Below are 7 crystals that contain molybdenum. For each, the density of states near the Fermi level and net spin moment per atom were calculated with PW91, using FLEUR MaX-R8.1. A prior relaxation with PBEsol provided the crystal structures.

\begin{tabular}{lrr}
\hline
crystal & DOS within 0.2 eV of the Fermi level (states/eV per atom) & net moment per atom (μB) \\
\hline
Ba2ZrMoO6 (Fm-3m) & 0.392 & 0.08 \\
CoMo (WC type) & 1.091 & 0.20 \\
CoNi2Mo2 (I4mm) & 1.024 & 0.34 \\
MoO2 (I4\_1/amd) & 0.465 & 0.61 \\
MoO2 (rutile) & 0.395 & 0.64 \\
Fe3Mo3Sn2 (R-3m) & 0.778 & 0.66 \\
MnMo (Cmmm) & 0.986 & 0.66 \\
\hline
\end{tabular}

The table gives no sign of a clear link between the net spin moment per atom and the density of states near the Fermi level.